For 10 crystals that contain vanadium, the following table gives the volume per atom and density of states near the Fermi level. All values were calculated with PBEsol, using the unnamed plane-wave code.

| crystal | structure | volume per atom (Å³) | DOS within 0.2 eV of the Fermi level (states/eV per atom) |
|---|---|---|---|
| V2O5 | I4/mmm | 15.2 | 0.3 |
| VNi3Si4 | Pm | 12.1 | 0.4 |
| TaNbV2C4 | P4/mmm | 10.0 | 0.5 |
| VIrO4 | Cmmm | 10.1 | 0.6 |
| ScVSn2 | Pmn2_1 | 20.6 | 0.7 |
| TaVSi | P4/nmm | 15.2 | 0.8 |
| VSb2 | I4/mcm | 19.5 | 0.8 |
| TiVC | R3m | 11.7 | 0.9 |
| VW | Fd-3m | 14.3 | 0.9 |
| VRu3 | P6_3/mmc | 13.2 | 1.4 |

In this table, density of states near the Fermi level and volume per atom show no clear relation to each other. Of all the crystals listed, ScVSn2 has the largest volume per atom (20.6 Å³) and TaNbV2C4 the smallest (10.0 Å³).